Values of change in volume per atom and distance to the site's neighbours for point defects in crystals that contain arsenic

This table gives calculated change in volume per atom and distance to the site's neighbours for 10 point defects in crystals that contain arsenic. The calculations used r2SCAN and were run in the unnamed plane-wave code.

```
crystal	crystal structure	defect	change in volume (%)	mean distance to neighbours (Å)
GaAs	wurtzite	Sb-doped, cell of 36 atoms	2.9	2.732
Al2GaAs2P	Cm	25% Te	3.0	2.700
AlIn5As6	Cm	Sn-doped, cell of 24 atoms	1.4	2.653
RbZn4As3	P4/mmm	25% Ga	4.0	2.573
AlGa2AsP2	P3m1	Se-doped, cell of 24 atoms	0.8	2.531
Al5Ga2Sb2As5	R3m	Zn-doped, cell of 42 atoms	-0.3	2.517
Al2GaInSbAs3	P1	25% Ge	-1.4	2.473
Al5SbAs3P	R3m	Ge-doped, cell of 40 atoms	0.0	2.445
Ga6AsP5	P3m1	5% Ge	0.5	2.414
Al3B2AsP4	R3m	Ge-doped, cell of 40 atoms	0.2	2.281
```

In most cases, a crystal with a larger change in volume per atom than another also has the larger distance to the site's neighbours of the two. Compared with Zn-doped Al5Ga2Sb2As5, Ga6AsP5 with 5% Ge has a larger change in volume per atom (0.5 % versus -0.3 %) but a smaller distance to the site's neighbours (2.414 Å versus 2.517 Å), contrary to the general pattern. Similarly, Ge-doped Al3B2AsP4 has a larger change in volume per atom than Al2GaInSbAs3 with 25% Ge (0.2 % and -1.4 %, respectively), whereas its distance to the site's neighbours is smaller, at 2.281 Å against 2.473 Å for Al2GaInSbAs3 with 25% Ge. Averaged over the 3 crystals that contain antimony, the change in volume per atom is -0.6 %. The remaining crystals give a mean of 1.8 %.